Crystals of space group P3m1: formation energy and effective electron mass

Here are 12 crystals of space group P3m1. The formation energy and effective electron mass in each row come from r2SCAN calculations run in VASP.

| crystal | formation energy (eV/atom) | electron mass (mₑ) |
|---|---|---|
| MgZnCdO3 | −1.870 | 0.23 |
| Zr2HfSiC4 | −0.338 | 0.55 |
| Ga3AlAs4 | −0.491 | 0.08 |
| HgPb5Te3S3 | −0.330 | 0.14 |
| CdZnS2 | −0.854 | 0.18 |
| Sc2BN3 | −1.152 | 0.28 |
| ZrSi7C8 | −0.258 | 0.36 |
| Si11Ge | 0.017 | 0.28 |
| MgZnCd2O4 | −1.683 | 0.17 |
| NaAgF2 | −2.073 | 0.68 |
| MgZnTeSe | −0.883 | 0.15 |
| Cd6SeS5 | −0.786 | 0.14 |

Knowing the effective electron mass of a crystal in this table tells us little about its formation energy.